Point defects in crystals that contain tellurium: distance to the site's neighbours and substitution energy

The calculations cover 12 point defects in crystals that contain tellurium. They were run with PET-OMAD-S in UPET. The table collects the resulting distance to the site's neighbours and substitution energy.

\begin{tabular}{lrrrr}
\hline
crystal & crystal structure & defect & mean distance to neighbours (Å) & substitution energy (eV) \\
\hline
NbTe2 & – & Sb-doped, sheet, cell of 36 atoms & 3.0318 & 2.3 \\
InCuTe2 & I-42d & Si-doped, cell of 32 atoms & 2.6327 & 1.4 \\
Bi2Sb4Te3Se6 & – & P-doped, sheet, cell of 30 atoms & 2.6269 & 1.0 \\
CdTe & zinc blende & Ag-doped, cell of 32 atoms & 2.7471 & 1.0 \\
Mg2Zn2TeS3 & Amm2 & Ga-doped, cell of 32 atoms & 2.4129 & 0.9 \\
HfSnTe2S2 & Imma & Bi-doped, cell of 24 atoms & 2.7818 & 0.7 \\
Li2Cu2TeSe & P4mm & As-doped, cell of 24 atoms & 2.5873 & 0.4 \\
ZrTiTe2N & – & Hf-doped, sheet, cell of 35 atoms & 2.2318 & 0.2 \\
Ag2SiTe3 & Cmc2\_1 & Hg-doped, cell of 36 atoms & 2.8490 & 0.1 \\
MgZn2Te3 & P3m1 & Se-doped, cell of 24 atoms & 2.5083 & -0.3 \\
GeSb2Te4 & R-3m & Cd-doped, cell of 28 atoms & 3.0013 & -0.3 \\
SnPb3Te4 & R3m & Li-doped, cell of 32 atoms & 3.1833 & -0.8 \\
\hline
\end{tabular}

The substitution energy and the distance to the site's neighbours show no clear relation in this table. The defects are neutral. Their energies are for atoms exchanged with the pure elements.